### Densities of states near the Fermi level of crystals of space group P4/mmm that contain oxygen

Here are 7 crystals of space group P4/mmm that contain oxygen together with their densities of states near the Fermi level. These values are calculated, not measured: the method is PW91, and the program is VASP 6.6.1. A relaxation with PBEsol provided the crystal structures for these calculations. The mean atomic mass is not a result of the calculations. It follows directly from the chemical formula.

```
crystal    mean atomic mass (u)  DOS within 0.2 eV of the Fermi level (states/eV per atom)
Ir2Pb2O5                   97.6                                                       0.67
Rh2Pb2O5                   77.8                                                       0.75
Ru2Pb2O5                   77.4                                                       0.70
Ba2RuPbO6                  67.9                                                       0.23
KLaRu2O6                   47.6                                                       0.70
Sr2TiNbO6                  41.2                                                       0.21
SrCaCu2O4                  39.8                                                       0.18
```

Now compare density of states near the Fermi level with mean atomic mass. On the whole, the crystals with a higher density of states near the Fermi level are also the ones whose mean atomic mass is higher. Compare Ru2Pb2O5 and Ir2Pb2O5. Ru2Pb2O5 has the higher density of states near the Fermi level, 0.70 states/eV per atom against 0.67 states/eV per atom. But its mean atomic mass, 77.4 u, is lower than the 97.6 u of Ir2Pb2O5. As always with such calculations, they do not show whether all of these crystals can be made, and some have only been studied on paper.